The table lists formation energy, density and lattice parameter c for 6 crystals of space group P6/mmm that contain silver. All values are calculated with PBE in SIESTA.

```
crystal   formation energy (eV/atom)  density (g/cm³)   c (Å)
AgPb2                          0.242            10.27  3.2165
AgBi2                          0.219            10.04  3.2336
AgSn2                          0.169             7.60  3.1027
In2Ag                          0.131             7.69  3.0585
LaAg3Si2                      -0.116             7.07  4.1395
LaAl3Ag2                      -0.385             5.95  4.4248
```

AgPb2 tops the table in density with 10.27 g/cm³, and LaAl3Ag2 comes last with 5.95 g/cm³. Formation energy and density tend to rise together in this table. AgSn2 and In2Ag go against this. AgSn2 has the higher formation energy (0.169 eV/atom against 0.131 eV/atom) but a lower density (7.60 g/cm³ against 7.69 g/cm³).